## Band gap and mean nearest-neighbour distance of crystals that contain sulfur

The table lists the band gap and mean nearest-neighbour distance of 14 crystals that contain sulfur. All values were calculated with rev-vdW-DF2 in Quantum ESPRESSO.

```
crystal	structure	band gap (eV)	mean nearest-neighbour distance (Å)
ZrHfS4	C2/m	0.783	2.55
SnPbSeS	P-6m2	0.160	2.71
W4Te2Se3S3	P3m1	0.443	2.53
Zr2WSnS8	P3m1	0.000	2.54
CdSnS2	P4mm	0.000	2.64
PdPtS2	R3m	0.000	2.33
AlGe2SbS5	P3m1	0.403	2.59
WSnTe2S2	P-6m2	0.000	2.69
Zr2Sn3Se5S5	P3m1	0.528	2.64
Zr2PtS6	P-31m	1.131	2.47
GaS	R3m	1.406	2.35
WS2	CdI2 type	0.000	2.43
Nb2ReMoS8	Pmm2	0.000	2.43
ZrHf2S6	P-31m	0.888	2.55
```

Knowing the band gap of a crystal here does not help predict its mean nearest-neighbour distance. The 5 crystals that contain tin have a mean band gap of 0.138 eV. The others have a mean of 0.562 eV.